Computed ionisation energy and band gap for films that contain indium

The ionisation energy and band gap of 16 films that contain indium are listed in the table below. All values were calculated with r2SCAN in the unnamed code. The geometries used here had been obtained beforehand by relaxation with PBE.

```
crystal             crystal structure    film  ionisation energy (eV)  band gap (eV)
AlInO3(11-20)                     R3m   8.2 Å                   6.721           1.94
AlGa2In2As5(11-20)                R3m   4.2 Å                   5.535           1.94
GaIn4P5(11-20)                    R3m   6.2 Å                   5.478           0.93
GaIn3N4(010)                       Cm   5.2 Å                   5.408           0.66
In4P3N(11-20)                     R3m   6.1 Å                   5.271           0.83
In5As4N(11-20)                    R3m   8.5 Å                   5.266           0.79
In5AsN4(100)                     Imm2   7.3 Å                   5.200           0.65
Ga5InAs3P3(10-10)                P31m  18.1 Å                   5.197           1.33
Al2Ga2InSb5(11-20)                R3m   4.5 Å                   5.185           1.40
AlGaIn3As3N2(010)                  Cm   5.8 Å                   5.170           0.83
GaIn5As6(010)                      Cm  19.5 Å                   5.048           0.56
GaIn2Sb2As(010)                    Cm   6.7 Å                   4.952           0.57
GaIn4Sb5(11-20)                   R3m   7.0 Å                   4.814           0.48
Ga3InSb4(11-20)                   R3m  11.2 Å                   4.730           0.69
In3Cu5O4(100)                      P2   4.5 Å                   4.402           0.52
GaIn4Bi5(100)                   I-4m2   9.6 Å                   4.288           0.22
```

The highest ionisation energy in the table is found for AlInO3(11-20) (6.721 eV), and the lowest ionisation energy for GaIn4Bi5(100) (4.288 eV). A broad positive relation between ionisation energy and band gap is seen: the crystals with a higher ionisation energy mostly show a larger band gap. The tendency does not hold for GaIn3N4(010) and Al2Ga2InSb5(11-20). With an ionisation energy of 5.408 eV, GaIn3N4(010) exceeds Al2Ga2InSb5(11-20) (5.185 eV), but its band gap, 0.66 eV, is smaller than that of Al2Ga2InSb5(11-20), 1.40 eV. In5AsN4(100) and AlGaIn3As3N2(010) likewise run counter to the trend, since for In5AsN4(100) a higher ionisation energy (5.200 eV versus 5.170 eV) is accompanied by a smaller band gap (0.65 eV versus 0.83 eV). Averaged over the 4 crystals that contain aluminium, the ionisation energy is 5.653 eV. For the other crystals, the average is 5.005 eV.